The table that follows reports the longitudinal speed of sound and volume per atom of 8 crystals of space group C2/m, each calculated with PET-MAD-S 1.6+D3(BJ) in UPET. Calculations of this kind do not show whether all of these crystals can be made, and some of them exist only on paper.

| crystal | longitudinal speed of sound (km/s) | volume per atom (Å³) |
|---|---|---|
| K4AgAuP2 | 3.4 | 26.895 |
| ZrHfSn2S8 | 4.2 | 23.113 |
| Li2InBiS4 | 4.3 | 19.613 |
| RbK5F6 | 4.7 | 19.048 |
| Y2Sc5N7 | 8.8 | 12.110 |
| Sc4GaN5 | 9.1 | 10.813 |
| YSc5N6 | 9.3 | 11.683 |
| Sc5AlN6 | 10.0 | 10.657 |

There is a broad tendency for the volume per atom to be smaller in crystals whose longitudinal speed of sound is higher. The trend does not hold for YSc5N6 and Sc4GaN5. Although the longitudinal speed of sound of YSc5N6, 9.3 km/s, is higher than that of Sc4GaN5, 9.1 km/s, its volume per atom is larger, at 11.683 Å³ against 10.813 Å³. For the 4 crystals that contain nitrogen, the mean longitudinal speed of sound comes to 9.3 km/s, against 4.2 km/s for all others. Among these crystals, Sc5AlN6 has the highest longitudinal speed of sound at 10.0 km/s, while K4AgAuP2 has the lowest at 3.4 km/s.